**Formation energy, volume per atom and lattice parameter c of crystals of space group P4_2/mbc that contain oxygen**

The table lists the formation energy, volume per atom and lattice parameter c of 6 crystals of space group P4_2/mbc that contain oxygen, calculated with PBEsol in VASP.

| crystal | formation energy (eV/atom) | volume per atom (Å³) | c (Å) |
|---|---|---|---|
| CuAs2O4 | -1.0468 | 14.846 | 5.5705 |
| Pb3O4 | -1.0952 | 18.565 | 6.6744 |
| NiAs2O4 | -1.0962 | 13.448 | 5.6605 |
| Sn2PbO4 | -1.1669 | 17.698 | 6.5217 |
| MnAs2O4 | -1.2696 | 15.044 | 5.7656 |
| Sn3O4 | -1.5279 | 16.599 | 6.2617 |

Crystals with a larger volume per atom tend to have a larger lattice parameter c. An exception appears when CuAs2O4 is compared with NiAs2O4. With a volume per atom of 14.846 Å³ against 13.448 Å³, CuAs2O4 has the larger volume per atom, while its lattice parameter c (5.5705 Å) is smaller than that of NiAs2O4 (5.6605 Å).

The largest volume per atom in the table belongs to Pb3O4, at 18.565 Å³, and the smallest to NiAs2O4, at 13.448 Å³. For the 3 crystals that contain arsenic, the mean volume per atom is 14.446 Å³, against 17.621 Å³ for the rest.